For 6 crystals that contain fluorine, the minimum direct gaps were calculated with RPBE+D3, using GPAW 26.7.0. The table collects the results. All calculations start from structures that had been relaxed with PBE. No calculation enters the mean atomic mass, which is fixed by the formula of each crystal.

| crystal | mean atomic mass (u) | minimum direct gap (eV) |
|---|---|---|
| Li2AgF3 (P6_3/mcm) | 30 | 2.090 |
| RbHg2BO3F2 (R32) | 65 | 1.764 |
| Li2AgF3 (C2/m) | 30 | 2.341 |
| RbBe2BO3F2 (R32) | 22 | 6.221 |
| LiHF2 (R-3m) | 11 | 8.606 |
| Li2AgF3 (P-3m1) | 30 | 2.404 |

The minimum direct gap ranges from 1.764 eV for RbHg2BO3F2 to 8.606 eV for LiHF2. There is a tendency for the mean atomic mass to be lower in crystals whose minimum direct gap is larger.